**Crystals that contain osmium, calculated maximum zone-centre phonon frequency without LO shift, volume per atom and minimum optical phonon frequency**

Values of maximum zone-centre phonon frequency without LO shift, volume per atom and minimum optical phonon frequency for 8 crystals that contain osmium are given below. They were calculated with VASP 6.6.1 at the LDA level.

```
crystal            max. phonon at Γ, no LO shift (cm⁻¹)  volume per atom (Å³)  min. optical phonon at Γ (cm⁻¹)
NbAlOs2 (Heusler)                                 308.6                 14.61                           190.79
OsSi (P2_13)                                      481.9                 13.31                           121.00
OsGe (P2_13)                                      314.8                 14.51                            95.20
VAlOs2 (Heusler)                                  357.4                 13.20                           197.80
AlOs2Mo (Heusler)                                 320.4                 14.03                           180.86
CoOsSb4 (P2/m)                                    259.6                 20.13                            97.28
TaAlOs2 (Heusler)                                 308.4                 14.53                           163.62
OsPb (P2_13)                                      178.9                 18.48                            36.10
```

CoOsSb4 and VAlOs2 mark the two ends of the volume per atom range. The value is 20.13 Å³ for CoOsSb4 and 13.20 Å³ for VAlOs2. The volume per atom and the maximum zone-centre phonon frequency without LO shift tend to move in opposite directions in this table. Compare NbAlOs2 with TaAlOs2. The volume per atom is 14.61 Å³ for NbAlOs2 and 14.53 Å³ for TaAlOs2. The maximum zone-centre phonon frequency without LO shift is 308.6 cm⁻¹ for NbAlOs2 and 308.4 cm⁻¹ for TaAlOs2, so NbAlOs2 has the higher maximum zone-centre phonon frequency without LO shift despite its larger volume per atom.